# Elastic constant C11, elastic constant C13 and Young's modulus for a set of crystals that contain beryllium

Using VASP 6.6.1 with PBE, we calculated the elastic constant C11, elastic constant C13 and Young's modulus of 16 crystals that contain beryllium. Here are the numbers.

| crystal | C11 (GPa) | C13 (GPa) | Young's modulus (GPa) |
|---|---|---|---|
| LiBeBi (P6_3/mmc) | 121.85 | 7 | 51.6 |
| ZnBeS2 (P3m1) | 133.18 | 40 | 109.2 |
| ZnBeS2 (P-4m2) | 148.39 | 60 | 115.4 |
| Zn2Be2SeS3 (P3m1) | 123.29 | 40 | 99.1 |
| BeS (wurtzite) | 185.76 | 35 | 158.3 |
| ZnBe3Te3S (R3m) | 113.89 | 29 | 92.8 |
| Be2HgS3 (P6_3mc) | 109.42 | 42 | 96.6 |
| BeCd2Te2Se (P3m1) | 64.70 | 29 | 45.1 |
| Be3HgO4 (I-42m) | 254.21 | 130 | 195.3 |
| BaBe3O4 (P-62c) | 264.01 | 56 | 191.4 |
| ZnBeS2 (I-42d) | 124.88 | 59 | 117.5 |
| CaBe2CS (P3m1) | 192.06 | 40 | 165.3 |
| ZnBe3Se3S (R3m) | 141.49 | 36 | 114.0 |
| MgBe3O4 (I-42m) | 278.53 | 142 | 251.9 |
| MgBe3O4 (P3m1) | 296.35 | 89 | 208.4 |
| LiBeP (P4/nmm) | 174.57 | 24 | 105.4 |

There is a tendency for a higher Young's modulus to come with a higher elastic constant C11, with some exceptions. The trend does not hold for ZnBeS2 (I-42d) and LiBeP. The Young's modulus is 117.5 GPa for ZnBeS2 (I-42d) and 105.4 GPa for LiBeP, while the elastic constant C11 is 124.88 GPa for ZnBeS2 (I-42d), which is lower than the 174.57 GPa of LiBeP. Looking at the Young's modulus, MgBe3O4 (I-42m) comes out on top with 251.9 GPa, and BeCd2Te2Se comes last with 45.1 GPa. The mean Young's modulus is 211.8 GPa for the group of 4 crystals that contain oxygen, against 105.9 GPa outside that group.